# Calculated density of states near the Fermi level and formation energy of crystals of three elements

Below are the density of states near the Fermi level and formation energy of 12 crystals of three elements. All values were calculated with HSE06, using VASP.

| crystal | structure | DOS within 0.2 eV of the Fermi level (states/eV per atom) | formation energy (eV/atom) |
|---|---|---|---|
| NbCo2Ru | P4/mmm | 0.50 | 0.132 |
| TaCo2Ru | P4/mmm | 0.49 | 0.066 |
| Zn3SnO | Pm-3m | 0.27 | -0.137 |
| Nb6AlIn | Pm-3 | 0.74 | -0.153 |
| CoPtSi | half-Heusler | 0.28 | -0.453 |
| Ta3WC4 | Pm-3m | 0.28 | -0.457 |
| TaNbC2 | P-6m2 | 0.28 | -0.610 |
| ZrTa3C4 | Pm-3m | 0.22 | -0.812 |
| PdPtSi | half-Heusler | 0.36 | -0.818 |
| PtIrSi | half-Heusler | 0.23 | -0.836 |
| PtRhSi | half-Heusler | 0.26 | -0.998 |
| BaTiSe3 | cubic perovskite | 0.14 | -1.589 |

The density of states near the Fermi level and the formation energy tend to rise together. An exception: PdPtSi, with a higher density of states near the Fermi level than Zn3SnO (0.36 states/eV per atom against 0.27 states/eV per atom), has a formation energy of -0.818 eV/atom, which is lower than the -0.137 eV/atom of Zn3SnO. Mean density of states near the Fermi level: 0.51 states/eV per atom for the 3 crystals that contain niobium, 0.28 states/eV per atom for the rest. In the table, Nb6AlIn has the highest density of states near the Fermi level, at 0.74 states/eV per atom, and BaTiSe3 has the lowest density of states near the Fermi level, at 0.14 states/eV per atom.